**Exercise: elastic constant C12, Young's modulus and minimum optical phonon frequency of crystals of four elements**

Each row of the table is one of 15 crystals of four elements. The columns give elastic constant C12, Young's modulus and minimum optical phonon frequency, calculated with PBEsol and the unnamed program.

```
crystal     structure  C12 (GPa)  Young's modulus (GPa)  min. optical phonon at Γ (cm⁻¹)
Na2GaInS4         I-4      28.52                     28                               83
Zr2TaC2N        P-3m1     138.83                    467                              135
Cu2HgSiSe4      I-42m      60.03                     67                               34
Cd5TeSe2S2      I-4m2      33.38                     43                               29
ZnCd5SeS5        P31m      50.95                     51                               42
Mg4TeSe2S        P3m1      38.20                     38                               33
ZrTaV2Ge2        P4mm     208.24                    178                               94
LiAlCd2Se4      I-42m      35.31                     43                               52
Ba2InSbO6      P4/mmm      82.67                    198                               84
TiTaIrMo        F-43m     146.54                    317                              163
KSrTi2O6       P4/mmm     120.62                    260                               53
VWSi2Ge2       P4/mmm     141.40                    363                              139
HfTiCN           P4mm     169.66                    477                              107
In3AsPN          P3m1      51.58                     71                               37
Zn2SiGeSb4        I-4      40.46                     77                               50
```

The minimum optical phonon frequency ranges from 29 cm⁻¹ for Cd5TeSe2S2 to 163 cm⁻¹ for TiTaIrMo. So TiTaIrMo has the highest value, and Cd5TeSe2S2 has the lowest. Compare any two crystals in the table. In most cases, the one with the higher Young's modulus also has the higher minimum optical phonon frequency. An example against the trend is Cu2HgSiSe4 compared with Na2GaInS4. With 67 GPa against 28 GPa, Cu2HgSiSe4 has the higher Young's modulus. Its minimum optical phonon frequency, however, is lower: 34 cm⁻¹ against 83 cm⁻¹. Next, compare HfTiCN with TiTaIrMo. This comparison also goes against the tendency. The Young's modulus is 477 GPa for HfTiCN and 317 GPa for TiTaIrMo, so the Young's modulus of HfTiCN is higher. The minimum optical phonon frequency is 107 cm⁻¹ for HfTiCN and 163 cm⁻¹ for TiTaIrMo. Thus the minimum optical phonon frequency of HfTiCN is lower than that of TiTaIrMo. Split the table into two groups. The 3 crystals that contain tantalum have a mean minimum optical phonon frequency of 131 cm⁻¹. The others have a mean of 62 cm⁻¹.

The calculations describe the crystals, but not whether they can be made. Some of these crystals have never existed outside of calculations.